# Calculated electron affinity and minimum direct gap for films with (110) faces

This entry gives electron affinity and minimum direct gap for 11 films with (110) faces. The values come from RPBE calculations in SIESTA. Relaxation of the structures was done earlier, with PBEsol.

| crystal | crystal structure | film | electron affinity (eV) | minimum direct gap (eV) |
|---|---|---|---|---|
| BaZnF4(110) | Cmc2_1 | 8.0 Å | 0.7 | 5.316 |
| ZrHfO4(110) | I4_1/a | 5.4 Å | 2.1 | 2.904 |
| YSc2N3(110) | I4/mmm | 4.6 Å | 2.1 | 0.375 |
| ScN(110) | rock salt | 9.5 Å | 2.4 | 0.806 |
| AlN(110) | zinc blende | 6.2 Å | 3.0 | 2.866 |
| Si3Ge2(110) | C2/m | 7.7 Å, H-capped | 3.2 | 1.796 |
| ScPO4(110) | I4_1/amd | 9.3 Å | 3.4 | 4.206 |
| CuBr(110) | zinc blende | 11.9 Å | 3.7 | 1.647 |
| SiO2(110) | – | 9 Å, O at the surface | 4.2 | 3.427 |
| TiO2(110) | C2/m | 10.7 Å | 4.3 | 2.818 |
| BN(110) | zinc blende | 3.8 Å | 5.6 | 0.655 |

Electron affinity ranges from 0.7 eV for BaZnF4(110) to 5.6 eV for BN(110). There is no clear link between minimum direct gap and electron affinity here.